Consider the following 6 crystals of space group Pm. Their bulk modulus and band gap were calculated using CP2K 2026.2 at the LDA level, and the results are given in the table.

```
crystal	bulk modulus (GPa)	band gap (eV)
AlGaIn2Sb4	48.8	0.000
ZrTiS6	49.3	0.381
GeSnSe2	49.9	0.000
Al2Ga2SbAs3	68.8	0.663
Si7Sn	87.2	0.000
Si7Ge	94.0	0.257
```

With bulk moduli of 48.8 GPa and 49.3 GPa, AlGaIn2Sb4 and ZrTiS6 are close in bulk modulus. Their band gaps, however, are 0.000 eV and 0.381 eV respectively. The band gap does not follow the bulk modulus in any obvious way here.